Computed values of elastic constant C13, mean nearest-neighbour distance and elastic constant C11 for crystals of two elements

Calculations with r2SCAN in VASP were carried out for 11 crystals of two elements, and the resulting elastic constant C13, mean nearest-neighbour distance and elastic constant C11 are tabulated below.

| crystal | C13 (GPa) | mean nearest-neighbour distance (Å) | C11 (GPa) |
|---|---|---|---|
| PbS (P4_2/mmc) | 30.02 | 2.83 | 31.9 |
| Zr3Pd5 (P4/mmm) | 113.70 | 2.80 | 202.8 |
| PdPt (P4/mmm) | 202.64 | 2.77 | 337.5 |
| GeSn (wurtzite) | 21.87 | 2.65 | 107.9 |
| WSi2 (I4/mmm) | 98.82 | 2.59 | 451.6 |
| InP (wurtzite) | 35.98 | 2.55 | 117.8 |
| Si2Sn (P3m1) | 32.73 | 2.47 | 140.6 |
| BeTe (wurtzite) | 21.33 | 2.45 | 120.7 |
| SiGe (wurtzite) | 26.11 | 2.40 | 178.0 |
| Al2O3 (R-3c) | 121.95 | 1.86 | 506.3 |
| MoO3 (P4/nmm) | 60.54 | 1.79 | 299.3 |

- The highest elastic constant C13 in the table is found for PdPt, at 202.64 GPa, and the lowest elastic constant C13 for BeTe, at 21.33 GPa.
- On the whole, a higher elastic constant C11 is accompanied by a higher elastic constant C13, though some exceptions occur.
- The trend does not hold for BeTe and PbS: although BeTe has the higher elastic constant C11 of the two (120.7 GPa against 31.9 GPa), its elastic constant C13 of 21.33 GPa is lower than the 30.02 GPa of PbS.
- Another case of this kind is found when SiGe is compared with InP. The higher elastic constant C11 belongs to SiGe (178.0 GPa versus 117.8 GPa), but an elastic constant C13 of 26.11 GPa is obtained for it, which is lower than the 35.98 GPa of InP.